**Table of longitudinal speed of sound, shear modulus and formation energy for crystals that contain gallium**

Calculations with PET-OMat-S in UPET gave the longitudinal speed of sound, shear modulus and formation energy of the 9 crystals that contain gallium shown below.

| crystal | longitudinal speed of sound (km/s) | shear modulus (GPa) | formation energy (eV/atom) |
|---|---|---|---|
| AlGa2InSb4 (Cm) | 3.858 | 24.15 | −0.124 |
| GaTlAsP (Pmm2) | 3.861 | 28.22 | −0.069 |
| Ga2InSbAs2 (P3m1) | 3.918 | 25.26 | −0.168 |
| Ga7Sb6P (R3m) | 4.061 | 29.08 | −0.147 |
| Ga4SbAs3 (Pmm2) | 4.450 | 35.33 | −0.267 |
| VGaCo2 (Pm-3m) | 5.979 | 89.07 | −0.256 |
| Ga6P5N (P31m) | 6.053 | 54.21 | −0.370 |
| AlGa2In3N6 (P31m) | 6.335 | 76.95 | −0.313 |
| Al3GaB2AsP5 (Cm) | 7.443 | 58.50 | −0.313 |

Crystals with a higher longitudinal speed of sound tend to have a lower formation energy. Compare Al3GaB2AsP5 and Ga6P5N. The longitudinal speed of sound is higher for Al3GaB2AsP5 (7.443 km/s) than for Ga6P5N (6.053 km/s), while the formation energy is higher for Al3GaB2AsP5 (−0.313 eV/atom) than for Ga6P5N (−0.370 eV/atom). GaTlAsP shows the highest formation energy of the set, −0.069 eV/atom, and Ga6P5N the lowest, −0.370 eV/atom.